The table below lists the maximum zone-centre phonon frequency without LO shift, mean nearest-neighbour distance and Young's modulus of 11 crystals of space group P2_1/c. All values were calculated with SevenNet-l3i5 in SevenNet.

```
crystal,"max. phonon at Γ, no LO shift (cm⁻¹)",mean nearest-neighbour distance (Å),Young's modulus (GPa)
CoAgBi4,203,2.6593,18
CoAuSe4,237,2.4290,49
ZnSnN2,628,2.0546,128
Ba2Sb2O5,655,2.1441,53
HfNbO4,679,2.0805,197
LiLa2TaO6,705,2.1026,124
NbGaO4,711,2.0282,224
YNbO4,776,2.0387,198
LuYAl2O6,819,1.8565,160
ScTaO4,822,2.0073,239
LaYAl2O6,837,1.8659,131
```

The table suggests an inverse connection between Young's modulus and mean nearest-neighbour distance. Crystals with a higher Young's modulus usually show a smaller mean nearest-neighbour distance. The trend does not hold for NbGaO4 and LuYAl2O6. Although the Young's modulus of NbGaO4 is higher (224 GPa compared with 160 GPa), its mean nearest-neighbour distance of 2.0282 Å is larger than the 1.8565 Å of LuYAl2O6. The Young's modulus ranges from 18 GPa for CoAgBi4 to 239 GPa for ScTaO4.

Calculations of this kind do not tell us whether all of these crystals can actually be made. Some of them exist only on paper.